# Calculated effective electron mass, effective hole mass, mean nearest-neighbour distance and minimum direct gap of crystals that contain beryllium

The following table summarises effective electron mass, effective hole mass, mean nearest-neighbour distance and minimum direct gap for 6 crystals that contain beryllium. The values were computed in Quantum ESPRESSO 7.5 at the LDA level.

```
crystal             electron mass (mₑ)  hole mass (mₑ)  mean nearest-neighbour distance (Å)  minimum direct gap (eV)
BeCd2Te2Se (P3m1)                  0.1           0.173                               2.5471                     0.50
BeHgS2 (R3m)                       0.1           0.313                               2.1709                     0.76
BeCdNCl (P3m1)                     0.2           0.460                               1.8603                     0.50
BeSe (zinc blende)                 0.3           0.347                               2.2018                     4.42
BeO (wurtzite)                     0.7           1.052                               1.6240                     8.07
CaBe3O8 (R-3)                      1.1           1.412                               1.6163                     2.15
```

Crystals with a larger minimum direct gap tend to have a larger effective electron mass as well, though not without exceptions. An exception is seen for BeHgS2 and BeCdNCl: BeHgS2 has the larger minimum direct gap of the two (0.76 eV against 0.50 eV), yet its effective electron mass is smaller (0.1 mₑ against 0.2 mₑ).